Listed below are 10 films with (101) faces with their surface energy and mean nearest-neighbour distance. These are calculated values, obtained with PET-OMat-S in UPET 0.3.1.

| crystal | crystal structure | film | surface energy (J/m²) | mean nearest-neighbour distance (Å) |
|---|---|---|---|---|
| FeNi(101) | P4/mmm | 6.2 Å | 2.2 | 2.489 |
| Th2Cu(101) | I4/mcm | 4.4 Å | 1.1 | 2.820 |
| Ta2Si(101) | I4/mcm | 5.9 Å | 2.5 | 2.567 |
| HfWO4(101) | P4/mmm | 5.8 Å | 1.0 | 2.136 |
| HfNbO4(101) | P4/mmm | 5.8 Å | 0.8 | 2.135 |
| InTe(101) | I4/mcm | 8.3 Å | 0.3 | 2.899 |
| LaMn2Si2(101) | I4/mmm | 3.8 Å | 1.7 | 2.494 |
| SrNi2Ge2(101) | I4/mmm | 7.7 Å | 0.9 | 2.446 |
| Ni2B(101) | I4/mcm | 4.8 Å | 2.3 | 2.034 |
| Al2Cu(101) | I4/mcm | 9.4 Å | 1.1 | 2.507 |

The mean nearest-neighbour distance is largest for InTe(101) and smallest for Ni2B(101), at 2.899 Å and 2.034 Å. I see no clear relation between the surface energy and the mean nearest-neighbour distance in this table.